### The band gaps of crystals of space group R3m that contain selenium

This table gives calculated values of the band gaps for 11 crystals of space group R3m that contain selenium. The calculations were carried out with LAK in VASP 6.6.1. The atomic positions and cell shapes were optimized in advance with another method, rev-vdW-DF2. The mean atomic mass is derived from the composition given by the formula, not from any calculation.

| crystal | mean atomic mass (u) | band gap (eV) |
|---|---|---|
| Ga2TeSe2 | 85 | 0.0 |
| V2TeSe2 | 77 | 0.0 |
| GeSb2Te3Se | 111 | 0.3 |
| GeBi2Se4 | 115 | 0.4 |
| GeBi2Te3Se | 136 | 0.5 |
| Ge4SnTe4Se | 100 | 0.6 |
| WMoSeS3 | 76 | 0.7 |
| GeBi2Te2Se2 | 129 | 0.8 |
| SnPb4Te4Se | 154 | 1.0 |
| B2SeC | 28 | 1.0 |
| WSe2 | 114 | 1.2 |

The 7 crystals that contain tellurium have a mean band gap of 0.5 eV, compared with 0.8 eV for the others. In this table, the band gap and the mean atomic mass show no clear relation to each other.